We calculated the substitution energy, change in volume per atom and distance to the site's neighbours of 10 sulfur-doped crystals that contain phosphorus with MACE-MPA-0, using MACE 0.3.16, and the results are collected in the table.

```
crystal       crystal structure                                                              defect  substitution energy (eV)  change in volume (%)  mean distance to neighbours (Å)
NaLiAsPN4                   I-4                                           S-doped, cell of 32 atoms                      1.14                 4.197                            2.213
BP                  zinc blende                                           S-doped, cell of 54 atoms                      0.92                 0.130                            1.968
MoP                     WC type                                           S-doped, cell of 36 atoms                      0.47                -0.152                            2.431
Al5AsP4                     R3m                                           S-doped, cell of 30 atoms                     -0.27                -0.311                            2.473
Al5Ga3P8                   P3m1                                           S-doped, cell of 32 atoms                     -0.35                -0.384                            2.472
AlGaIn4As2P4               C222                                           S-doped, cell of 24 atoms                     -0.48                -1.148                            2.653
Ga2PN                      P3m1                                           S-doped, cell of 32 atoms                     -0.59                 4.136                            2.427
NaSnP                    Cmc2_1  S-doped, +1% biaxial strain in the (10-10) plane, cell of 24 atoms                     -0.80                -0.183                            2.837
MgCdPI                     P3m1   S-doped, −1% biaxial strain in the (0001) plane, cell of 36 atoms                     -1.33                 0.917                            2.589
Y2PCl3                   P4/mmm                                           S-doped, cell of 24 atoms                     -1.38                -1.240                            2.836
```

No crystal in the table exceeds S-doped NaLiAsPN4 in change in volume per atom, which reaches 4.197 % there, and none falls below S-doped Y2PCl3, at -1.240 %. The change in volume per atom and the distance to the site's neighbours tend to run against each other. Where the change in volume per atom is larger, the distance to the site's neighbours is mostly smaller. The tendency does not always hold. For S-doped Ga2PN the change in volume per atom is 4.136 %, for S-doped BP it is 0.130 %. The distance to the site's neighbours of S-doped Ga2PN is 2.427 Å, which is larger than the 1.968 Å of S-doped BP. Grouping by whether they contain aluminium, we find a mean change in volume per atom of -0.614 % for the 3 that do and 1.115 % for those that do not. The defects are neutral, and their energies refer to atoms exchanged with the pure elements.